**Density, volume per atom and band gap for crystals that contain aluminium**

The table below covers 8 crystals that contain aluminium. For each one it gives the density, volume per atom and band gap as I computed them with LDA in GPAW.

```json
[
  {"crystal": "ScAlInN3", "structure": "I4mm", "density (g/cm³)": 6.0, "volume per atom (Å³)": 10.56, "band gap (eV)": 0.60},
  {"crystal": "Al3CoNiRu", "structure": "P3m1", "density (g/cm³)": 7.0, "volume per atom (Å³)": 11.79, "band gap (eV)": 0.00},
  {"crystal": "Al4CoOs3", "structure": "Im-3m", "density (g/cm³)": 12.0, "volume per atom (Å³)": 12.73, "band gap (eV)": 0.00},
  {"crystal": "TiAl2Ru", "structure": "F-43m", "density (g/cm³)": 6.1, "volume per atom (Å³)": 13.83, "band gap (eV)": 0.50},
  {"crystal": "AlGaAsP", "structure": "I2_12_12_1", "density (g/cm³)": 4.0, "volume per atom (Å³)": 21.17, "band gap (eV)": 1.34},
  {"crystal": "Al2AsP", "structure": "Pmc2_1", "density (g/cm³)": 3.1, "volume per atom (Å³)": 21.19, "band gap (eV)": 1.54},
  {"crystal": "Al2InAs2P", "structure": "P3m1", "density (g/cm³)": 4.2, "volume per atom (Å³)": 23.09, "band gap (eV)": 1.35},
  {"crystal": "AlGa2InAs4", "structure": "P-42m", "density (g/cm³)": 5.1, "volume per atom (Å³)": 23.49, "band gap (eV)": 0.48}
]
```

The density ranges from 3.1 g/cm³ for Al2AsP up to 12.0 g/cm³ for Al4CoOs3. As a rough trend, the entries with a larger band gap have a lower density. It doesn't hold for every pair. For ScAlInN3 I get a band gap of 0.60 eV and a density of 6.0 g/cm³, for AlGa2InAs4 a band gap of 0.48 eV and a density of 5.1 g/cm³, so ScAlInN3 has the larger band gap but its density is higher. Taking only the 4 crystals that contain arsenic, the average density is 4.1 g/cm³. The remaining crystals average 7.8 g/cm³.

With LDA, calculated band gaps usually come out below the measured values. With LDA, volumes are usually a bit smaller than measured and densities correspondingly a bit higher.